Calculated density and mean nearest-neighbour distance of crystals of space group R3m

The table lists the density and mean nearest-neighbour distance of 8 crystals of space group R3m, calculated with GFN1-xTB in tblite 0.8.0. Mean atomic mass is determined by the formula and was not calculated.

```
crystal,density (g/cm³),mean atomic mass (u),mean nearest-neighbour distance (Å)
Al6GaAs6P,3.861,50.87,2.4146
Ga5AsP4,3.992,54.74,2.4452
TiSi2N4,4.254,22.87,1.8410
Al4Ga3As6N,4.389,55.76,2.3471
SiGe9,4.691,68.18,2.4992
In7AsP6,4.711,76.04,2.5857
CuAgBr2,4.960,82.81,2.5592
Ga2In5As7,5.559,88.43,2.5575
```

At the two ends of the range in mean nearest-neighbour distance stand In7AsP6, with 2.5857 Å, and TiSi2N4, with 1.8410 Å. Crystals with a larger mean nearest-neighbour distance tend to have a higher mean atomic mass as well. In7AsP6 and Ga2In5As7 depart from this. In7AsP6 has the larger mean nearest-neighbour distance (2.5857 Å against 2.5575 Å), yet its mean atomic mass is lower (76.04 u against 88.43 u).